Table of effective electron mass and band gap for crystals that contain germanium

The table lists 9 crystals that contain germanium together with their effective electron mass and band gap, as calculated with LDA in SIESTA. Before these calculations, we relaxed all structures with PBE.

```
crystal             electron mass (mₑ)  band gap (eV)
Si2Ge3 (R3m)                     0.047            0.3
ZrSiGe2O6 (P4/mmm)               0.226            0.9
ZrGeO4 (P-4m2)                   0.237            0.7
ZrTiGe2O6 (P4/mmm)               0.262            0.9
MgGeO3 (I4/mcm)                  0.296            2.0
ZrGeO4 (Cmmm)                    0.342            1.0
GePbO2 (Cmc2_1)                  0.403            1.5
Sr2ZrGeO6 (Fm-3m)                0.427            3.8
ZrHfSiGeO8 (P2)                  0.719            3.1
```

On the whole, the band gap follows the effective electron mass upward, although some crystals may not fit the trend. Compare ZrGeO4 (P-4m2) with ZrSiGe2O6. The effective electron mass is larger for ZrGeO4 (P-4m2) (0.237 mₑ against 0.226 mₑ), but the band gap of ZrGeO4 (P-4m2) is smaller (0.7 eV against 0.9 eV). At the top end of the band gap column is Sr2ZrGeO6 (3.8 eV), and at the bottom end is Si2Ge3 (0.3 eV). The LDA band gaps should be read as on the small side, since they are usually below measured ones.